### A look at longitudinal speed of sound, estimated Vickers hardness, Debye temperature and volume per atom in crystals that contain antimony

For 12 crystals that contain antimony, we calculated the longitudinal speed of sound, estimated Vickers hardness, Debye temperature and volume per atom with PET-OMat-S, using UPET, and gathered the results in the table.

```
crystal       structure  longitudinal speed of sound (km/s)  estimated Vickers hardness (GPa)  elastic Debye temperature (K)  volume per atom (Å³)
InSb           wurtzite                               3.494                                 3                            189                 36.52
In4Sb2PN           Pmm2                               3.734                                 3                            206                 27.77
GaIn2Sb2P          Imm2                               3.853                                 4                            229                 30.66
In4SbAsP2          Amm2                               4.034                                 4                            241                 29.66
AlInB2Sb4            Cm                               4.152                                 4                            260                 25.34
AlGa6Sb3As4         R3m                               4.361                                 5                            282                 26.36
Al2In3BSb3P3       P31m                               4.689                                 5                            296                 26.05
AlGa2SbAs2           Cm                               4.659                                 5                            305                 25.69
Ga4SbAs2P            Cm                               4.649                                 6                            311                 24.53
Al2Ga2SbAs3        Cmm2                               4.881                                 5                            322                 25.24
Al5GaSb3As2P         Pm                               5.077                                 5                            326                 26.24
Al6Sb2As3P           C2                               5.467                                 5                            350                 25.14
```

Of all the crystals here, InSb has the largest volume per atom (36.52 Å³) and Ga4SbAs2P the smallest (24.53 Å³). Crystals with a higher Debye temperature tend to have a smaller volume per atom, though not in every case. Al5GaSb3As2P and AlInB2Sb4 go against this trend. Al5GaSb3As2P has the higher Debye temperature (326 K against 260 K), yet its volume per atom is larger, at 26.24 Å³ against 25.34 Å³. Averaged over the 7 crystals that contain aluminium, the volume per atom is 25.72 Å³. Averaged over all the others, it is 29.83 Å³.

Not all of these crystals are necessarily real. Calculations of this kind do not show which ones can be made, and a few exist only on paper.